## C-axis product of resistivity and mean free path, Drude plasma energy, Young's modulus and elastic constant C11 of crystals of two elements: calculated values

Calculations with PBE in VASP gave the c-axis product of resistivity and mean free path, Drude plasma energy, Young's modulus and elastic constant C11 for 6 crystals of two elements, which are tabulated below.

```
crystal  structure  c-axis product of resistivity and mean free path (×10⁻¹⁶ Ω m²)  Drude plasma energy (eV)  Young's modulus (GPa)  C11 (GPa)
TlBi2       P6/mmm                                                            8.59                     7.256                  35.03       65.9
AgPt        P4/mmm                                                           17.67                     6.659                 113.07      270.8
Ta2Ag    CdI2 type                                                            4.69                     5.990                 123.96      244.5
Al2Co       I4/mmm                                                           21.22                     3.470                 169.15      171.9
AlRh     CsCl type                                                           17.15                     4.836                 237.69      290.3
RuO2        rutile                                                           11.37                     3.466                 260.23      293.2
```

Of the crystals listed, RuO2 had the highest elastic constant C11 (293.2 GPa) and TlBi2 the lowest (65.9 GPa). Crystals with a higher Young's modulus mostly showed a higher elastic constant C11 as well. Against this tendency, the Young's modulus of Al2Co (169.15 GPa) exceeded that of AgPt (113.07 GPa), while the elastic constant C11 of Al2Co, at 171.9 GPa, was lower than that of AgPt, at 270.8 GPa.